## Table of minimum direct gap and ionisation energy for films with (11-20) faces that contain germanium

This entry collects minimum direct gap and ionisation energy for 8 films with (11-20) faces that contain germanium. The values come from PBEsol calculations carried out in VASP. Before these calculations, the structures had been relaxed using PBE.

| crystal | crystal structure | film | minimum direct gap (eV) | ionisation energy (eV) |
|---|---|---|---|---|
| SiGeC(11-20) | P3m1 | 10.0 Å | 0.2 | 4.65 |
| Ge3C(11-20) | – | 7 Å, Ge at the surface | 0.5 | 4.52 |
| GePb2C(11-20) | R3m | 4.1 Å | 0.5 | 4.45 |
| SiGe2C(11-20) | P3m1 | 7.2 Å | 0.5 | 4.73 |
| Ge(11-20) | P6_3/mmc | 6.1 Å, H-capped | 2.1 | 4.95 |
| SiGeSn2(11-20) | P3m1 | 4.3 Å, H-capped | 2.5 | 5.32 |
| Si3Ge(11-20) | P3m1 | 3.9 Å, H-capped | 3.1 | 5.56 |
| SiGe(11-20) | wurtzite | 3.9 Å, H-capped | 3.1 | 5.51 |

Si3Ge(11-20) has the highest ionisation energy in the table, at 5.56 eV, while GePb2C(11-20) has the lowest, at 4.45 eV. The minimum direct gap and the ionisation energy tend to go up and down together across the table. Compare SiGeC(11-20) and GePb2C(11-20): the ionisation energy is higher for SiGeC(11-20) (4.65 eV as opposed to 4.45 eV), yet the minimum direct gap of SiGeC(11-20) is smaller, at 0.2 eV against 0.5 eV. The 4 crystals that contain carbon have a mean ionisation energy of 4.59 eV. For the remainder the mean is 5.33 eV.